### Crystals of space group P1: band gap and volume per atom

The band gap and volume per atom given here for 6 crystals of space group P1 were calculated, with PBE as the method and VASP as the code. The mean atomic mass is listed for reference and follows from the formula, not from any calculation.

| crystal | mean atomic mass (u) | band gap (eV) | volume per atom (Å³) |
|---|---|---|---|
| MgSi6C6 | 20.4 | 0.0 | 15.78 |
| ScAl3N3 | 24.0 | 0.0 | 13.02 |
| Na2S | 26.0 | 2.2 | 23.78 |
| AlNi | 42.8 | 0.0 | 12.60 |
| Zn4SeS3 | 54.6 | 1.7 | 21.06 |
| GaAlAs2 | 61.6 | 0.9 | 23.64 |

In most cases, the crystal with the larger volume per atom also has the larger band gap. An example that does not fit is GaAlAs2, whose volume per atom (23.64 Å³) is larger than that of Zn4SeS3 (21.06 Å³), although its band gap (0.9 eV) is smaller than that of Zn4SeS3 (1.7 eV). The 3 crystals that contain aluminium have a mean band gap of 0.3 eV, the others one of 1.3 eV. Compare Na2S (volume per atom 23.78 Å³, band gap 2.2 eV) with GaAlAs2 (volume per atom 23.64 Å³, band gap 0.9 eV): close in the first, clearly apart in the second. The densities here come from PBE, which usually gives volumes slightly larger than measured and therefore densities slightly too low.